Listed below are the work function, density of states near the Fermi level and mean nearest-neighbour distance of 10 films with (110) faces. All values were calculated at the r2SCAN level, with VASP used throughout.

```
crystal          crystal structure    film  work function (eV)  DOS within 0.2 eV of the Fermi level (states/eV per atom)  mean nearest-neighbour distance (Å)
W6C5(110)                     C2/m  13.1 Å               4.222                                                       0.37                                2.070
Al2RhIr(110)                P4/mmm   6.3 Å               4.927                                                       0.45                                2.549
NiRu2Si2Ge(110)             P4/mmm   8.4 Å               4.833                                                       0.45                                2.441
AlRu2W(110)                Heusler   6.4 Å               4.790                                                       0.50                                2.576
RuMoSi(110)           half-Heusler   6.1 Å               4.299                                                       0.76                                2.428
NbAlCo2(110)                P4/mmm   5.9 Å               4.343                                                       0.78                                2.497
YAg(110)                 CsCl type  15.2 Å               3.371                                                       0.78                                3.048
WMo2(110)                   I4/mmm   6.7 Å               4.763                                                       0.90                                2.665
TaW(110)                      Cmme   9.2 Å               4.014                                                       0.95                                2.656
Ta(110)                        bcc   7.0 Å               4.858                                                       1.27                                2.798
```

A higher density of states near the Fermi level is, in most cases, accompanied by a larger mean nearest-neighbour distance. RuMoSi(110) goes against this: its density of states near the Fermi level is higher than that of Al2RhIr(110) (0.76 states/eV per atom against 0.45 states/eV per atom), yet its mean nearest-neighbour distance is smaller (2.428 Å against 2.549 Å).